The following table gives the Fermi velocity, maximum zone-centre phonon frequency without LO shift and density of 18 crystals that contain lithium. The values are results of r2SCAN calculations carried out in GPAW.

| crystal | mean Fermi velocity (×10⁵ m/s) | max. phonon at Γ, no LO shift (cm⁻¹) | density (g/cm³) |
|---|---|---|---|
| LiInPtSn (F-43m) | 9.2 | 278.10 | 9.98 |
| NaLi2Pb (Heusler) | 6.6 | 279.39 | 4.74 |
| LiGa2Ag (Heusler) | 12.2 | 298.74 | 6.59 |
| LiCdPtSn (F-43m) | 10.1 | 298.74 | 10.24 |
| LiMgAgSn (F-43m) | 8.9 | 303.67 | 5.72 |
| LiAg2Ge (Heusler) | 10.8 | 309.91 | 7.58 |
| LiCdPd2 (Heusler) | 10.6 | 328.73 | 8.90 |
| LiCd (Fd-3m) | 10.9 | 329.72 | 5.35 |
| Li2AgSn (F-43m) | 10.3 | 333.75 | 5.67 |
| Li2AuSn (F-43m) | 10.9 | 340.11 | 7.99 |
| LiGa2Pd (Heusler) | 11.4 | 353.82 | 7.36 |
| LiAlAg2 (P4/mmm) | 12.9 | 364.00 | 6.64 |
| LiGa2Ir (Heusler) | 8.8 | 381.54 | 10.24 |
| LiZn2Ir (Heusler) | 9.5 | 384.16 | 10.25 |
| LiMgSn (half-Heusler) | 8.7 | 391.98 | 3.81 |
| LiMgAl (half-Heusler) | 9.6 | 408.18 | 1.55 |
| LiAl2Pt (Heusler) | 10.5 | 435.03 | 7.64 |
| LiAl2Pd (Heusler) | 11.2 | 442.18 | 4.96 |

The highest density belongs to LiZn2Ir (10.25 g/cm³) and the lowest to LiMgAl (1.55 g/cm³). Between maximum zone-centre phonon frequency without LO shift and density the table reveals no consistent trend. LiCdPtSn and LiMgAgSn have almost the same maximum zone-centre phonon frequency without LO shift (298.74 cm⁻¹ and 303.67 cm⁻¹) but a clearly different density (10.24 g/cm³ and 5.72 g/cm³). Dividing the table by whether the crystals contain magnesium gives a mean density of 3.69 g/cm³ for the 3 that do and 7.61 g/cm³ for those that do not.